Listed below are the density and volume per atom of 12 crystals of space group Pmmn, as calculated using PET-OMat-S and the UPET 0.3.1 code.

```
crystal  density (g/cm³)  volume per atom (Å³)
AgPt               15.21                  16.5
OsB2               12.62                   9.3
Pd3Sn              11.07                  16.4
HfNbC2             10.28                  11.9
Pb2SeS              7.64                  28.5
Zr2CN               6.86                  12.6
ZrTiN2              6.36                  10.9
TiVSiGe             5.67                  14.6
AlCu                5.53                  13.6
ScTiN2              4.80                  10.5
MgZn                4.02                  18.5
SrCa                2.20                  48.2
```

The density and the volume per atom appear to be unrelated in this table. Density follows directly from two quantities, the mean atomic mass and the volume per atom, as their ratio. When these are expressed in u and Å³, respectively, the factor 1.6605 converts the ratio to g/cm³.